Below are 8 films that contain aluminium. For each, surface energy and band gap were computed with LDA in GPAW 26.7.0.

| crystal | crystal structure | film | surface energy (J/m²) | band gap (eV) |
|---|---|---|---|---|
| NaAlSeS(11-20) | R3m | 5.4 Å | 0.7 | 1.574 |
| Al2O3(0001) | R-3c | 12.9 Å | 2.1 | 4.828 |
| InAlN2(11-20) | R-3m | 7.6 Å | 2.2 | 0.000 |
| AlAs(10-10) | wurtzite | 6.9 Å | 0.8 | 1.525 |
| YScAlN3(11-20) | P3m1 | 4.7 Å | 2.8 | 0.576 |
| NbAlN2(11-20) | P-3m1 | 7.2 Å | 2.9 | 0.000 |
| GaAlAs2(11-20) | R3m | 6.0 Å | 0.9 | 0.198 |
| AlRe2B2(110) | Cmmm | 5.8 Å | 3.2 | 0.000 |

AlRe2B2(110) has the highest surface energy in the table, 3.2 J/m². NaAlSeS(11-20) has the lowest surface energy, 0.7 J/m². Band gap and surface energy run in opposite directions, as a rule. A larger band gap mostly comes with a lower surface energy. Al2O3(0001) and AlAs(10-10) go against this. Al2O3(0001) has the larger band gap (4.828 eV against 1.525 eV) but the higher surface energy (2.1 J/m² against 0.8 J/m²).